Calculated values of density and volume per atom across crystals of space group P3m1 that contain phosphorus

Using PET-OMat-S+D3(BJ) as implemented in UPET 0.3.1, we computed the density and volume per atom of 8 crystals of space group P3m1 that contain phosphorus. The table below summarizes these values. No calculation is needed for the mean atomic mass, which follows from the formula of each crystal.

| crystal | density (g/cm³) | mean atomic mass (u) | volume per atom (Å³) |
|---|---|---|---|
| Zn2PI | 4.8 | 72.16 | 25.16 |
| GaInSbP | 5.2 | 84.32 | 27.13 |
| Zn2PBr | 4.3 | 60.41 | 23.42 |
| Zn2PCl | 3.7 | 49.30 | 22.14 |
| Ga3AsP2 | 4.5 | 57.67 | 21.06 |
| AlInAsP | 4.3 | 61.92 | 24.08 |
| Ga5InAs3P3 | 4.8 | 65.09 | 22.42 |
| Al4Ga2Sb4AsP | 4.4 | 70.03 | 26.33 |

Among these crystals, GaInSbP has the highest density at 5.2 g/cm³, while Zn2PCl has the lowest at 3.7 g/cm³. The density and the mean atomic mass largely move together, so a higher density mostly comes with a higher mean atomic mass. The trend does not hold for Ga3AsP2 and AlInAsP. Although the density of Ga3AsP2, 4.5 g/cm³, is higher than that of AlInAsP, 4.3 g/cm³, its mean atomic mass is lower, at 57.67 u against 61.92 u. In AlInAsP the volume per atom is 24.08 Å³, while in Ga3AsP2 it is 21.06 Å³. This difference accounts for the lower density of AlInAsP, even though its atoms are heavier. Averaged over the 4 crystals that contain gallium, the density is 4.7 g/cm³, compared with 4.3 g/cm³ for the remaining ones. The calculations do not establish that every crystal listed here can be made, and a few of them exist only on paper.